**Calculated Fermi velocity and density of states near the Fermi level of crystals of two elements**

Here we consider 9 crystals of two elements and report their Fermi velocity and density of states near the Fermi level, which were calculated at the r2SCAN level with the unnamed plane-wave code. All calculations start from crystal structures that were first relaxed with LDA. The mean atomic mass listed in the table follows from the formula alone and was not computed.

| crystal | structure | mean atomic mass (u) | mean Fermi velocity (×10⁵ m/s) | DOS within 0.2 eV of the Fermi level (states/eV per atom) |
|---|---|---|---|---|
| FeNi | CsCl type | 57.27 | 3.377 | 1.2 |
| NiCu3 | R-3m | 62.33 | 5.839 | 0.5 |
| CoGe | NiAs type | 65.78 | 5.469 | 0.5 |
| Mn3Pd | Pmm2 | 67.81 | 2.385 | 1.2 |
| Ni3Pd | Pmm2 | 70.62 | 2.057 | 1.6 |
| Co3Pd | Pmm2 | 70.80 | 3.662 | 0.7 |
| WMo2 | CdI2 type | 125.25 | 8.231 | 0.5 |
| FePt | CsCl type | 125.46 | 3.968 | 1.0 |
| CoPt | R-3m | 127.01 | 4.606 | 0.8 |

At one end of the range stands WMo2, with a Fermi velocity of 8.231 ×10⁵ m/s, and at the other Ni3Pd, with 2.057 ×10⁵ m/s. The Fermi velocity and the density of states near the Fermi level broadly move in opposite directions: where the Fermi velocity is higher, the density of states near the Fermi level is usually lower. Among the departures from this tendency is FePt. Its Fermi velocity of 3.968 ×10⁵ m/s exceeds the 3.662 ×10⁵ m/s of Co3Pd, whereas its density of states near the Fermi level (1.0 states/eV per atom) is higher than the 0.7 states/eV per atom found for Co3Pd.